## The minimum direct gap and mean nearest-neighbour distance of films with (010) faces

Here I collect 7 films with (010) faces together with their minimum direct gap and mean nearest-neighbour distance. All values come from my own LDA calculations in VASP.

```
crystal,crystal structure,film,minimum direct gap (eV),mean nearest-neighbour distance (Å)
BiSb3Te4S2(010),Cm,8.3 Å,0.90,2.6670
ZnCdSb3I(010),Cc,5.0 Å,0.93,2.6678
MgZnO2(010),Cm,4.9 Å,2.13,1.8827
LaYSc2O6(010),Cm,6.8 Å,2.73,2.0324
HfSnS3(010),Pnma,5.5 Å,1.48,2.4355
ZnCd2Hg3Te6(010),Cm,6.7 Å,1.37,2.6888
LaYO3(010),P2_1/m,7.5 Å,3.19,2.2020
```

As a rough rule, the larger the mean nearest-neighbour distance, the smaller the minimum direct gap, with some exceptions. Compare ZnCd2Hg3Te6(010) and BiSb3Te4S2(010). The mean nearest-neighbour distance is 2.6888 Å for ZnCd2Hg3Te6(010) and 2.6670 Å for BiSb3Te4S2(010), the minimum direct gap 1.37 eV and 0.90 eV. Here the crystal with the larger mean nearest-neighbour distance has the larger minimum direct gap, contrary to the trend. I find the largest minimum direct gap for LaYO3(010), at 3.19 eV, and the smallest for BiSb3Te4S2(010), at 0.90 eV. The 3 crystals that contain oxygen have a mean minimum direct gap of 2.68 eV, the others one of 1.17 eV.